We calculated the formation energy, volume per atom and net spin moment per atom of 17 crystals that contain tin. The method was PBEsol, and the program was VASP 6.6.1. The calculations do not give the mean atomic mass. We obtain it from the formula.

<table>
<tr><th>crystal</th><th>structure</th><th>formation energy (eV/atom)</th><th>volume per atom (Å³)</th><th>net moment per atom (μB)</th><th>mean atomic mass (u)</th></tr>
<tr><td>VSi5SnC5</td><td>Cm</td><td>0.19</td><td>11.890</td><td>0.04</td><td>30.8</td></tr>
<tr><td>CuSi2SnO6</td><td>C2/c</td><td>−2.04</td><td>12.778</td><td>0.10</td><td>33.4</td></tr>
<tr><td>LiMnSnO4</td><td>Pmc2_1</td><td>−1.79</td><td>11.167</td><td>0.57</td><td>34.9</td></tr>
<tr><td>Nb2VSnO8</td><td>Imm2</td><td>−2.38</td><td>11.512</td><td>0.20</td><td>40.3</td></tr>
<tr><td>NaFeSn2O6</td><td>C2/c</td><td>−1.52</td><td>13.904</td><td>0.50</td><td>41.2</td></tr>
<tr><td>NbVSn2O8</td><td>Immm</td><td>−2.16</td><td>11.607</td><td>0.16</td><td>42.4</td></tr>
<tr><td>Cu2SnO4</td><td>Pbam</td><td>−0.96</td><td>11.038</td><td>0.27</td><td>44.3</td></tr>
<tr><td>CuSnO3</td><td>R3c</td><td>−1.21</td><td>11.126</td><td>0.20</td><td>46.1</td></tr>
<tr><td>CuSnO3</td><td>R-3</td><td>−1.16</td><td>11.264</td><td>0.20</td><td>46.1</td></tr>
<tr><td>Sr2RuSnO6</td><td>P4/mcc</td><td>−2.08</td><td>12.649</td><td>0.20</td><td>49.1</td></tr>
<tr><td>Fe4Si3Sn</td><td>R3</td><td>−0.33</td><td>12.069</td><td>0.50</td><td>53.3</td></tr>
<tr><td>La2MnSnO6</td><td>C2/m</td><td>−2.59</td><td>13.270</td><td>0.50</td><td>54.7</td></tr>
<tr><td>TiCo2Sn</td><td>Heusler</td><td>−0.43</td><td>13.525</td><td>0.50</td><td>71.1</td></tr>
<tr><td>NbMnSn2</td><td>P2_1</td><td>0.01</td><td>18.640</td><td>0.67</td><td>96.3</td></tr>
<tr><td>Ru6GeSn</td><td>R-3m</td><td>0.18</td><td>14.425</td><td>0.29</td><td>99.7</td></tr>
<tr><td>SmFeNiSn2</td><td>I-4m2</td><td>−0.29</td><td>20.255</td><td>1.60</td><td>100.5</td></tr>
<tr><td>Ta3Mn3Sn2</td><td>P-6m2</td><td>0.11</td><td>16.189</td><td>0.62</td><td>118.1</td></tr>
</table>

Crystals with a larger net spin moment per atom mostly have a higher mean atomic mass as well. There are exceptions. Compare LiMnSnO4 and Sr2RuSnO6: net spin moment per atom 0.57 μB and 0.20 μB, mean atomic mass 34.9 u and 49.1 u. Here the crystal with the larger net spin moment per atom has the lower mean atomic mass, against the trend. The net spin moment per atom averages 0.87 μB over the 3 crystals that contain iron. Over the other crystals it averages 0.32 μB.